## Table: ionisation energy, electron affinity and minimum direct gap for films with (110) faces

For this entry we calculated the ionisation energy, electron affinity and minimum direct gap of 10 films with (110) faces, using HSE06 as implemented in VASP. Keep in mind that the geometries were taken from an LDA relaxation done beforehand.

```json
[
  {"crystal": "BeSe(110)", "crystal structure": "zinc blende", "film": "7.2 Å", "ionisation energy (eV)": 6.6, "electron affinity (eV)": 3.14, "minimum direct gap (eV)": 4.032},
  {"crystal": "TiO2(110)", "crystal structure": "I4_1/amd", "film": "4.0 Å", "ionisation energy (eV)": 7.0, "electron affinity (eV)": 3.54, "minimum direct gap (eV)": 3.439},
  {"crystal": "ZnSe(110)", "crystal structure": "zinc blende", "film": "5.9 Å", "ionisation energy (eV)": 6.2, "electron affinity (eV)": 3.42, "minimum direct gap (eV)": 3.142},
  {"crystal": "ZnTe(110)", "crystal structure": "zinc blende", "film": "6.4 Å", "ionisation energy (eV)": 5.6, "electron affinity (eV)": 3.51, "minimum direct gap (eV)": 2.827},
  {"crystal": "CdTe(110)", "crystal structure": "zinc blende", "film": "4.5 Å", "ionisation energy (eV)": 5.8, "electron affinity (eV)": 2.99, "minimum direct gap (eV)": 2.797},
  {"crystal": "InAlN2(110)", "crystal structure": "I-42d", "film": "6.6 Å", "ionisation energy (eV)": 5.9, "electron affinity (eV)": 3.77, "minimum direct gap (eV)": 2.526},
  {"crystal": "GaSb(110)", "crystal structure": "zinc blende", "film": "12.8 Å", "ionisation energy (eV)": 4.8, "electron affinity (eV)": 3.76, "minimum direct gap (eV)": 1.538},
  {"crystal": "InCuTe2(110)", "crystal structure": "I-42d", "film": "6.5 Å", "ionisation energy (eV)": 5.3, "electron affinity (eV)": 4.43, "minimum direct gap (eV)": 1.354},
  {"crystal": "LuYN2(110)", "crystal structure": "P4/mmm", "film": "9.5 Å", "ionisation energy (eV)": 3.7, "electron affinity (eV)": 2.58, "minimum direct gap (eV)": 1.137},
  {"crystal": "CuAsN2(110)", "crystal structure": "I-42d", "film": "9.6 Å", "ionisation energy (eV)": 5.8, "electron affinity (eV)": 5.30, "minimum direct gap (eV)": 0.687}
]
```

The largest minimum direct gap belongs to BeSe(110), with 4.032 eV, and the smallest minimum direct gap to CuAsN2(110), with 0.687 eV. Crystals with a higher ionisation energy tend to have a larger minimum direct gap as well, though this is a tendency and not a strict rule. An exception to watch for is CuAsN2(110). Its ionisation energy of 5.8 eV is above the 4.8 eV of GaSb(110), and still its minimum direct gap (0.687 eV) is smaller than that of GaSb(110) (1.538 eV). The ionisation energy barely differs between InAlN2(110) (5.9 eV) and CuAsN2(110) (5.8 eV). The minimum direct gap does: 2.526 eV against 0.687 eV. Split the table in two: the 3 crystals that contain nitrogen average 1.450 eV in minimum direct gap, and the rest average 2.733 eV.